### Electron affinity and ionisation energy of films with (010) faces that contain nitrogen

Below are 10 films with (010) faces that contain nitrogen with their electron affinity and ionisation energy, each calculated with LDA using SIESTA 5.4.2. Before these calculations, each structure was relaxed with PBEsol.

| crystal | crystal structure | film | electron affinity (eV) | ionisation energy (eV) |
|---|---|---|---|---|
| Si2GeN4(010) | P2_1/m | 5.9 Å | 4.748 | 6.353 |
| AlBN2(010) | Pmn2_1 | 20.2 Å | 4.718 | 4.830 |
| SiGeN2O(010) | Cc | 8.5 Å | 4.425 | 6.770 |
| AlBPN(010) | Cm | 7.7 Å | 4.271 | 4.606 |
| AlGaInN3(010) | Cm | 14.7 Å | 4.141 | 5.510 |
| Ga3AlN4(010) | Cm | 7.9 Å | 3.990 | 6.013 |
| ZnSiN2(010) | Pna2_1 | 6.2 Å | 3.645 | 6.262 |
| YSc2N3(010) | Immm | 9.3 Å | 3.321 | 3.340 |
| YScInN3(010) | Imm2 | 9.4 Å | 2.849 | 3.994 |
| YScN2(010) | C2/m | 6.6 Å | 2.140 | 2.971 |

The electron affinity ranges from 2.140 eV for YScN2(010) to 4.748 eV for Si2GeN4(010). Crystals with a higher ionisation energy mostly have a larger electron affinity. Compare ZnSiN2(010) and AlBN2(010): the ionisation energy is 6.262 eV against 4.830 eV, the electron affinity 3.645 eV against 4.718 eV, so ZnSiN2(010) combines a higher ionisation energy with an electron affinity that is smaller. Another pair runs against the tendency: Ga3AlN4(010) has the higher ionisation energy (6.013 eV, against 4.606 eV for AlBPN(010)) but the smaller electron affinity (3.990 eV, against 4.271 eV). Mean electron affinity: 2.770 eV for the 3 crystals that contain yttrium, 4.277 eV for the rest.